# Results for point defects in crystals that contain oxygen: distance to the site's neighbours, maximum gap near the Fermi level, change in volume per atom and maximum atomic spin moment

Calculated values of distance to the site's neighbours, maximum gap near the Fermi level, change in volume per atom and maximum atomic spin moment follow for 9 point defects in crystals that contain oxygen. Method: PBEsol. Program: VASP.

| crystal | crystal structure | defect | mean distance to neighbours (Å) | max. gap near the Fermi level (eV) | change in volume (%) | max. spin moment of an atom (μB) |
|---|---|---|---|---|---|---|
| LaYTa2O8 | P2 | W-doped, cell of 24 atoms | 2.01 | 3.05 | -0.3 | 0.672 |
| Li2WO4 | spinel | Ta-doped, cell of 28 atoms | 1.86 | 4.42 | 0.4 | 0.143 |
| SiO2 | C2 | N-doped, cell of 36 atoms | 1.68 | 4.17 | 0.7 | 0.534 |
| CaCr2O4 | spinel | Pt-doped, cell of 28 atoms | 2.32 | 0.61 | 1.6 | 2.837 |
| LiAlO2 | R-3m | 25% Cd, +1% biaxial strain in the (0001) plane | 2.11 | 4.09 | 3.2 | 0.148 |
| TiSiGe2N4O2 | P1 | 25% C | 1.91 | 1.50 | 3.2 | 0.356 |
| SiGeO4 | Cmmm | Ta-doped, cell of 24 atoms | 1.99 | 2.57 | 4.2 | 0.640 |
| NaNO3 | R-3c | 4.17% Cl | 2.25 | 1.23 | 5.1 | 0.286 |
| Ta2O5 | C2/m | 5% P | 2.43 | 0.86 | 8.1 | 0.336 |

The maximum gap near the Fermi level of Ta-doped Li2WO4 is the largest in the set (4.42 eV). The maximum gap near the Fermi level of Pt-doped CaCr2O4 is the smallest (0.61 eV). In most cases, a larger distance to the site's neighbours goes with a smaller maximum gap near the Fermi level. LiAlO2 with 25% Cd and TiSiGe2N4O2 with 25% C go against this. LiAlO2 with 25% Cd has the larger distance to the site's neighbours (2.11 Å against 1.91 Å), yet its maximum gap near the Fermi level is larger: 4.09 eV against 1.50 eV.